We report the net spin moment per atom, product of resistivity and mean free path and lattice parameter a of 12 crystals of the Cu3Au type, calculated at the PBE level with VASP. We list the mean atomic mass for reference. It follows from the formula.

| crystal | net moment per atom (μB) | mean atomic mass (u) | resistivity × mean free path (×10⁻¹⁶ Ω m²) | a (Å) |
|---|---|---|---|---|
| CoW3 | 0.1 | 152.61 | 5.017 | 3.90 |
| VPt3 | 0.3 | 159.05 | 8.604 | 3.92 |
| VPd3 | 0.3 | 92.55 | 8.917 | 3.90 |
| Ni3Cu | 0.4 | 59.91 | 6.553 | 3.54 |
| NiRh3 | 0.5 | 91.86 | 4.686 | 3.77 |
| CoRh3 | 0.8 | 91.92 | 4.765 | 3.78 |
| FeIr3 | 0.8 | 158.13 | 6.295 | 3.83 |
| FeNi3 | 1.2 | 57.98 | 8.464 | 3.54 |
| MnNi3 | 1.2 | 57.75 | 7.960 | 3.57 |
| Co3Au | 1.3 | 93.44 | 6.566 | 3.70 |
| Co3Rh | 1.5 | 69.93 | 5.354 | 3.62 |
| Fe3Ni | 2.1 | 56.56 | 6.287 | 3.59 |

The product of resistivity and mean free path ranges from 4.686 ×10⁻¹⁶ Ω m² for NiRh3 to 8.917 ×10⁻¹⁶ Ω m² for VPd3. In this table, the net spin moment per atom and the product of resistivity and mean free path show no clear relation. For the 3 crystals that contain rhodium, the product of resistivity and mean free path averages 4.935 ×10⁻¹⁶ Ω m². The other crystals average 7.185 ×10⁻¹⁶ Ω m².